The table lists the formation energy and volume per atom of 11 crystals that contain boron, calculated with PET-OMAD-S in UPET 0.3.1. Unlike the other columns, the mean atomic mass is not calculated but taken from the formula.

| crystal | structure | mean atomic mass (u) | formation energy (eV/atom) | volume per atom (Å³) |
|---|---|---|---|---|
| AgB | P6_3/mmc | 59.34 | 0.41 | 12.2 |
| AgSiB | P6_3/mmc | 48.92 | 0.41 | 13.9 |
| In3BSb4 | P-43m | 105.29 | 0.15 | 29.6 |
| InBP2 | R3m | 46.89 | 0.12 | 17.8 |
| Al2BSb2As | P3m1 | 63.87 | 0.06 | 23.1 |
| B5Sb2P3 | R3m | 39.05 | 0.02 | 14.0 |
| GaBSbP | P3m1 | 58.32 | -0.03 | 18.9 |
| Ga2InBP4 | Pm | 48.62 | -0.17 | 18.9 |
| Ga2B4P3N3 | Cm | 26.47 | -0.19 | 13.5 |
| AlGa3B2N6 | Cm | 28.48 | -0.72 | 9.3 |
| Sc4InB2N7 | Cm | 29.59 | -1.10 | 11.4 |

At the top of the range of volume per atom is In3BSb4 with 29.6 Å³. At the bottom is AlGa3B2N6 with 9.3 Å³. In most cases, a crystal with a higher mean atomic mass also has a larger volume per atom. AgB goes against this tendency. Its mean atomic mass is higher than that of InBP2 (59.34 u against 46.89 u), yet its volume per atom, 12.2 Å³, is smaller than the 17.8 Å³ of InBP2. A mean volume per atom of 21.4 Å³ is found for the 4 crystals that contain antimony, and one of 13.9 Å³ for the others.